## Calculated mean nearest-neighbour distance and band gap of crystals of space group P31m

The table lists the mean nearest-neighbour distance and band gap of 8 crystals of space group P31m, calculated with PBE in GPAW. The column of mean atomic mass is derived from the formula alone and involves no calculation.

| crystal | mean nearest-neighbour distance (Å) | band gap (eV) | mean atomic mass (u) |
|---|---|---|---|
| Mg3Si2SnN6 | 1.857 | 0.4 | 27.7 |
| Si3GePb2C6 | 1.969 | 1.2 | 53.6 |
| Na2TeO | 2.170 | 0.1 | 47.4 |
| Si9GeSn2 | 2.422 | 0.2 | 46.9 |
| Zn6Te3SeS2 | 2.460 | 0.3 | 76.5 |
| Mg2Zn3SnSe3S3 | 2.476 | 0.8 | 58.0 |
| AlGa5As6 | 2.489 | 0.4 | 68.8 |
| PtSn2 | 2.743 | 0.0 | 144.2 |

At 2.743 Å, the mean nearest-neighbour distance of PtSn2 is the largest in the table. The smallest is that of Mg3Si2SnN6, at 1.857 Å. Across the table, the mean nearest-neighbour distance tends to be larger in crystals whose mean atomic mass is higher. The tendency does not hold for Si3GePb2C6 and Si9GeSn2. Although the mean atomic mass of Si3GePb2C6, 53.6 u, is higher than that of Si9GeSn2, 46.9 u, its mean nearest-neighbour distance of 1.969 Å is smaller than the 2.422 Å of Si9GeSn2.